**Crystals of space group P4/mmm: density of states near the Fermi level and Fermi velocity**

The table below lists the density of states near the Fermi level and Fermi velocity of 9 crystals of space group P4/mmm, all calculated with LDA in VASP 6.6.1. These calculations start from structures relaxed with r2SCAN, not with the method used for the properties themselves.

| crystal | DOS within 0.2 eV of the Fermi level (states/eV per atom) | mean Fermi velocity (×10⁵ m/s) |
|---|---|---|
| ZnPbSeS | 0.228 | 6.955 |
| TiTaC2 | 0.305 | 6.676 |
| ZrMoC2 | 0.433 | 6.171 |
| NbRh | 0.827 | 6.085 |
| NbRhIr2 | 0.438 | 5.987 |
| TaAlCu2 | 0.497 | 5.798 |
| MnPt | 0.625 | 4.611 |
| TiAlRu2 | 0.642 | 3.894 |
| NbCo2Rh | 0.928 | 3.032 |

Crystals with a higher Fermi velocity tend to have a lower density of states near the Fermi level, although the trend is not without exceptions. The trend does not hold for NbRh and TaAlCu2. With 6.085 ×10⁵ m/s, NbRh has the higher Fermi velocity (against 5.798 ×10⁵ m/s for TaAlCu2), but its density of states near the Fermi level is higher: 0.827 states/eV per atom against 0.497 states/eV per atom. Averaged over the 3 crystals that contain niobium, the density of states near the Fermi level is 0.731 states/eV per atom. For the remaining crystals the mean is 0.455 states/eV per atom.